### A table of crystals that contain phosphorus with their bulk modulus, density and elastic constant C11

The table below lists the bulk modulus, density and elastic constant C11 of 10 crystals that contain phosphorus, as calculated with PBEsol in VASP.

```
crystal              bulk modulus (GPa)  density (g/cm³)  C11 (GPa)
CsK2P (Heusler)                    17.3             3.08         27
In7Sb2As4P (R3m)                   51.9             5.52         86
Y4AsPSe3 (P-6m2)                   59.1             4.86         93
KRh2P2 (I4/mmm)                    60.3             5.24        165
TlSiP (R3m)                        63.5             5.99        108
Ga2In3P5 (I-4m2)                   72.8             4.58        131
Al5GaP2N4 (P31m)                  139.1             3.32        245
NiP2 (Pa-3)                       165.2             5.10        374
VNiP (half-Heusler)               179.9             6.00        222
NbP (rock salt)                   185.6             6.50        448
```

In most cases, the crystals whose bulk modulus is higher are also those whose elastic constant C11 is higher. Consider, as a counterexample, TlSiP and KRh2P2. The bulk modulus is 63.5 GPa for TlSiP and 60.3 GPa for KRh2P2, whereas the elastic constant C11 is 108 GPa and 165 GPa, so the elastic constant C11 of TlSiP is lower despite its higher bulk modulus. Among these crystals, NbP has the highest elastic constant C11 and CsK2P the lowest.